Young's modulus, mean nearest-neighbour distance, bulk modulus and density in a set of crystals of space group P2/m

The table below lists the Young's modulus, mean nearest-neighbour distance, bulk modulus and density of 12 crystals of space group P2/m, all calculated with PET-OMAD-S in UPET 0.3.1.

```
crystal       Young's modulus (GPa)  mean nearest-neighbour distance (Å)  bulk modulus (GPa)  density (g/cm³)
CuAu3Sn2Sb2                   63.59                                 2.73               89.43             10.8
HfInC2                       225.34                                 2.31              183.49             10.2
BaCaMg4As4                    79.44                                 2.75               47.82              3.8
Mg2ZnGe3S6                   110.43                                 2.60               76.45              4.0
Zn3Ga3Pt4                    116.54                                 2.51              143.50             12.3
HfTaNb2N4                    400.21                                 2.19              304.61             11.7
ZrW2MoN4                     473.65                                 2.18              326.88             12.2
Sc4AlGa2InN8                 314.34                                 2.13              180.32              5.6
Ta2Pd5Ir5                    337.00                                 2.71              263.72             17.5
Sc4Ga3InN8                   302.57                                 2.13              159.72              5.9
Hf4Si3Ge                     137.46                                 2.70              127.69             10.3
ZrW3O8                       281.96                                 1.98              257.99              9.3
```

If we compare the Young's modulus with the bulk modulus, we find that the two rise together for the most part. The tendency does not always hold. For Sc4AlGa2InN8 the Young's modulus is 314.34 GPa, for ZrW3O8 it is 281.96 GPa. The bulk modulus of Sc4AlGa2InN8 is 180.32 GPa, which is lower than the 257.99 GPa of ZrW3O8. Likewise, when we compare Sc4Ga3InN8 with HfInC2, Sc4Ga3InN8 has the higher Young's modulus of the two, at 302.57 GPa versus 225.34 GPa, whereas its bulk modulus, 159.72 GPa, is lower than that of HfInC2, which is 183.49 GPa. Among the crystals, 4 contain nitrogen. Their mean bulk modulus is 242.88 GPa, whereas that of the others is 148.76 GPa.